# Crystals of space group R-3m that contain sulfur and their volume per atom and band gap

The table below lists the volume per atom and band gap of 10 crystals of space group R-3m that contain sulfur, calculated with PBE in GPAW. As a rule, PBE gives slightly larger volumes than measured, and so slightly lower densities.

```
crystal    volume per atom (Å³)  band gap (eV)
SrMgS2                    22.54           2.68
Al2Tl2SO3                 20.26           1.60
MnS                       16.89           0.70
TiSn3S8                   23.43           0.56
BaAu4S6                   33.93           0.00
Al2CS                     12.26           0.00
Ni3Pb2S2                  18.32           0.00
MgAu4S6                   26.59           0.00
BePbS2                    18.81           0.00
MoSn3S8                   24.05           0.00
```

The largest volume per atom in the table belongs to BaAu4S6 (33.93 Å³), the smallest to Al2CS (12.26 Å³). Compare the band gap and volume per atom columns: no clear pattern links them.